For 10 crystals of space group P-3m1, the density and maximum zone-centre phonon frequency without LO shift were calculated with PET-OMat-S using UPET, and the results are given in the following table.

| crystal | density (g/cm³) | max. phonon at Γ, no LO shift (cm⁻¹) |
|---|---|---|
| Ba2SrSi6 | 3.913 | 404 |
| NaLiAg2Te2 | 5.633 | 228 |
| LuSc2N3 | 6.981 | 625 |
| FeCoSi | 7.263 | 348 |
| ScAuTe2 | 7.902 | 187 |
| Ni3RuSi2 | 8.039 | 381 |
| Mn3Ga2InNi6 | 8.415 | 258 |
| Al6Co3AgPt2 | 8.580 | 311 |
| Hf4Al2CN | 10.124 | 612 |
| CrWN2 | 11.711 | 608 |

The values did not reveal any clear connection between the density and the maximum zone-centre phonon frequency without LO shift. Of the crystals in the table, CrWN2 had the highest density, at 11.711 g/cm³, and Ba2SrSi6 the lowest, at 3.913 g/cm³.

Averaged over the 3 crystals that contain nitrogen, the density was 9.605 g/cm³, and over the remaining ones 7.106 g/cm³. The crystals ScAuTe2 and Ni3RuSi2 had nearly the same density (7.902 g/cm³ and 8.039 g/cm³) but clearly different values of maximum zone-centre phonon frequency without LO shift (187 cm⁻¹ and 381 cm⁻¹).